# Computed values for point defects in crystals that contain tantalum: distance to the site's neighbours, maximum atomic spin moment and change in volume per atom

For 6 point defects in crystals that contain tantalum, the distance to the site's neighbours, maximum atomic spin moment and change in volume per atom were calculated with r2SCAN, using the unnamed plane-wave code, and are collected in the table below.

```
crystal    crystal structure                      defect  mean distance to neighbours (Å)  max. spin moment of an atom (μB)  change in volume (%)
K3TaO8                 I-42m  Sr-doped, cell of 24 atoms                            2.524                             0.117                  -0.9
TiTaO4                I4_1md                      25% Mn                            2.113                             4.025                  -0.1
Sr4TaAlO8               C2/m                     12.5% N                            2.065                             0.627                   1.5
Ta3S5                     P1                      10% Cl                            2.541                             0.585                   1.8
LaTaO4                Cmc2_1  Ba-doped, cell of 24 atoms                            2.810                             0.489                   1.9
KTaO3       cubic perovskite                     16.7% N                            2.053                             0.654                   2.3
```

The largest maximum atomic spin moment belongs to TiTaO4 with 25% Mn, at 4.025 μB. The smallest maximum atomic spin moment belongs to Sr-doped K3TaO8, at 0.117 μB. The distance to the site's neighbours mostly runs against the maximum atomic spin moment: crystals with a larger maximum atomic spin moment generally show a smaller distance to the site's neighbours. Compare TiTaO4 with 25% Mn with Sr4TaAlO8 with 12.5% N: the maximum atomic spin moment is larger for TiTaO4 with 25% Mn (4.025 μB) than for Sr4TaAlO8 with 12.5% N (0.627 μB), while the distance to the site's neighbours of TiTaO4 with 25% Mn (2.113 Å) is larger than that of Sr4TaAlO8 with 12.5% N (2.065 Å). This is an exception to the tendency.